### Computed band gap, formation energy, density and mean nearest-neighbour distance for crystals that contain calcium

The following table contains calculated band gap, formation energy, density and mean nearest-neighbour distance for 17 crystals that contain calcium. The calculations were done with LDA in GPAW.

```
crystal	structure	band gap (eV)	formation energy (eV/atom)	density (g/cm³)	mean nearest-neighbour distance (Å)
CaTl3	Cu3Au type	0.000	-0.33	10.6	3.306
Ca2AgAu	Heusler	0.000	-0.57	7.2	3.070
Ca2Mg3CdSb4	Cm	0.541	-0.70	4.7	2.874
CaHfPt2	Amm2	0.000	-0.88	13.3	2.733
SrCaCd4P4	C2/m	0.817	-0.62	5.4	2.650
Ca3PbO	Pm-3m	0.000	-1.80	5.4	2.565
CaLi6Cl8	Fm-3m	5.986	-2.12	2.3	2.543
SrCaFe4As4	Cmmm	0.000	-0.66	6.7	2.441
CaMoS2Cl	I-4m2	0.000	-1.24	3.5	2.429
CaBe2P2	P-3m1	0.581	-0.79	2.6	2.331
CaAl2C2	P-3m1	0.771	-0.29	3.1	2.158
CaZnO2	P-4m2	1.746	-2.35	4.2	2.049
Ca2NbAlO6	Fm-3m	3.099	-3.36	4.5	2.028
CaLiF3	cubic perovskite	6.530	-3.60	3.6	1.973
CaCuH3	cubic perovskite	0.000	-0.49	4.0	1.909
CaFeH3	cubic perovskite	0.000	-0.52	4.1	1.854
CaC2	I4/mmm	0.891	0.10	2.4	1.674
```

I obtain the highest density for CaHfPt2, with 13.3 g/cm³, and the lowest for CaLi6Cl8, with 2.3 g/cm³. The mean nearest-neighbour distance and the density mostly rise together in this table: a larger mean nearest-neighbour distance usually goes with a higher density. For CaLi6Cl8 and CaFeH3, the trend is reversed: CaLi6Cl8 has the larger mean nearest-neighbour distance of the two (2.543 Å and 1.854 Å), but the density of CaLi6Cl8 (2.3 g/cm³) is lower than that of CaFeH3 (4.1 g/cm³). As is usual for LDA, the volumes are likely slightly too small and the densities correspondingly slightly too high. Some of the crystals considered here exist only on paper, and these calculations do not establish whether they can be made.